**Computed gap between filled and empty levels and maximum atomic spin moment for indium-doped crystals that contain oxygen**

We calculate gap between filled and empty levels and maximum atomic spin moment for 9 indium-doped crystals that contain oxygen with HSE06, running the unnamed code, and list the results below. We take structures that were relaxed beforehand with r2SCAN, not with the method of these calculations.

| crystal | crystal structure | defect | gap between filled and empty levels (eV) | max. spin moment of an atom (μB) |
|---|---|---|---|---|
| Sr2Ti3O8 | C2/m | In-doped, cell of 26 atoms | 2.07 | 0.50 |
| MgMoO4 | C2/m | In-doped, cell of 24 atoms | 0.30 | 0.41 |
| CaSO4 | Cmcm | In-doped, cell of 48 atoms | 1.60 | 0.30 |
| Mg2SiO4 | spinel | In-doped, cell of 56 atoms | 0.69 | 0.23 |
| HfTiPb2O6 | I4mm | In-doped, cell of 40 atoms | 1.34 | 0.19 |
| ZrTiPb2O6 | P4mm | In-doped, cell of 30 atoms | 1.44 | 0.18 |
| ZnGeO3 | Pnma | In-doped, cell of 40 atoms | 0.00 | 0.17 |
| CdSnO3 | R-3 | In-doped, cell of 40 atoms | 0.00 | 0.13 |
| BaTiO3 | Amm2 | In-doped, cell of 40 atoms | 0.00 | 0.11 |

In-doped Sr2Ti3O8 has the largest maximum atomic spin moment in the table, at 0.50 μB, and In-doped BaTiO3 the smallest, at 0.11 μB. We see a general tendency for a larger gap between filled and empty levels to go with a larger maximum atomic spin moment. Compare In-doped ZrTiPb2O6 with In-doped MgMoO4: the gap between filled and empty levels of In-doped ZrTiPb2O6 is larger (1.44 eV against 0.30 eV), and still its maximum atomic spin moment is smaller, at 0.18 μB against 0.41 μB.